# Computed band gap, volume per atom and effective electron mass for crystals that contain germanium

The table below lists band gap, volume per atom and effective electron mass for 9 crystals that contain germanium, calculated with PBE in VASP. The average atomic mass column is taken from the chemical formula, not computed.

| crystal | structure | band gap (eV) | mean atomic mass (u) | volume per atom (Å³) | electron mass (mₑ) |
|---|---|---|---|---|---|
| SiGeO4 | Pmmm | 2.6 | 27.5 | 8.89 | 0.33 |
| Si4Ge | Imma | 0.5 | 37.0 | 21.00 | 0.25 |
| CdSi2GeO7 | C2 | 2.9 | 32.1 | 11.26 | 0.36 |
| HfSi2GeO8 | Pm | 1.9 | 36.3 | 9.59 | 0.52 |
| ZrGeO4 | P2_1 | 3.0 | 38.0 | 10.97 | 0.53 |
| Si3Ge3N8 | R3 | 2.8 | 29.6 | 10.65 | 0.34 |
| ZrGeO4 | Pmc2_1 | 2.1 | 38.0 | 11.86 | 0.47 |
| Si3GeO8 | P-4m2 | 4.6 | 23.7 | 18.23 | 0.58 |
| BaZr2GeO6 | Pmm2 | 3.2 | 48.8 | 14.92 | 1.01 |

As a rule, effective electron mass and band gap go up together here: a larger effective electron mass mostly comes with a larger band gap. Compare HfSi2GeO8 with Si3Ge3N8: effective electron mass 0.52 mₑ against 0.34 mₑ, so HfSi2GeO8 has the larger effective electron mass. Its band gap, 1.9 eV, is still smaller than the 2.8 eV of Si3Ge3N8.